**Effective hole mass, effective electron mass and minimum direct gap of crystals that contain sulfur**

The following table covers 6 crystals that contain sulfur. Their effective hole mass, effective electron mass and minimum direct gap are not measured values but results of TASK calculations that I carried out with VASP 6.6.1. I took the structures from an earlier relaxation with HSE06. Unlike the other columns, the mean atomic mass was not calculated but derived from the formula of each crystal.

| crystal | mean atomic mass (u) | hole mass (mₑ) | electron mass (mₑ) | minimum direct gap (eV) |
|---|---|---|---|---|
| MgGeS3 (R-3) | 38.62 | 0.7 | 0.6 | 2.0 |
| GaCuS2 (R-3m) | 49.35 | 0.7 | 0.3 | 2.0 |
| Ca6SeS5 (P-62m) | 39.98 | 0.6 | 0.6 | 4.1 |
| CaAg2S2 (P-3m1) | 63.99 | 0.6 | 0.3 | 2.0 |
| CdS (zinc blende) | 72.23 | 0.4 | 0.2 | 2.6 |
| HfS2 (Pca2_1) | 80.87 | 0.4 | 0.8 | 2.3 |

The effective electron mass ranges from 0.2 mₑ for CdS to 0.8 mₑ for HfS2. No clear trend links the effective electron masses in the table to the minimum direct gaps.